For this report I calculated the mean nearest-neighbour distance and density of 20 crystals of three elements with PET-OMat-S, using UPET, and the results are collected in the table. The column with the mean atomic mass only depends on the formula, so it is not a calculated result.

```
crystal,mean nearest-neighbour distance (Å),density (g/cm³),mean atomic mass (u)
Sc2AlN3 (R3),2.0073,3.48,26.5
YAl3N4 (C2/m),2.0321,4.50,28.2
Li2BrCl (R-3m),2.6438,2.83,32.3
ZnCu2O4 (spinel),1.9893,5.76,36.6
NbGaO4 (C2/m),1.9107,4.81,37.8
Si3Ge2C (I-4m2),2.2039,3.84,40.3
Zr2NbO6 (P-3m1),2.1913,6.22,41.3
CuPbH3 (cubic perovskite),2.0411,8.48,54.8
BaPbO3 (P6_3/mmc),2.3851,7.10,78.5
YRu2Ge2 (I4/mmm),2.6021,8.08,87.3
Hf4NbN5 (Immm),2.2378,12.63,87.7
TaNbSe5 (Amm2),2.5094,5.47,95.5
Fe2Ni4Pt3 (C2/m),2.5787,13.45,103.5
TiPtGe (half-Heusler),2.5932,9.76,105.2
NiCuSn8 (C222),2.7512,7.37,107.2
Hf4CN2 (Cmme),2.2429,13.17,107.7
Zr6BiSb (P-6m2),3.1360,8.06,109.8
In3Pd3Sn2 (R3m),2.8151,8.34,112.6
Ba2PbAs2 (Cmc2_1),3.0466,5.96,126.3
Ta2Nb2W (Fmm2),2.8046,13.65,146.3
```

When I compared the density with the mean atomic mass, a higher density was most of the time linked to a higher mean atomic mass. An example that breaks the pattern is Hf4NbN5 compared with Ba2PbAs2. Its density (12.63 g/cm³) is higher than that of Ba2PbAs2 (5.96 g/cm³), and still its mean atomic mass (87.7 u) is lower than the 126.3 u of Ba2PbAs2. I found that Ba2PbAs2 is the less dense crystal even though its atoms are heavier than those of Hf4NbN5. This is because each atom in Ba2PbAs2 takes up 35.21 Å³, while in Hf4NbN5 it takes up 11.53 Å³. As density is mean atomic mass over volume per atom, the extra room is the reason. I found the highest density for Ta2Nb2W, at 13.65 g/cm³, while the lowest belongs to Li2BrCl, at 2.83 g/cm³.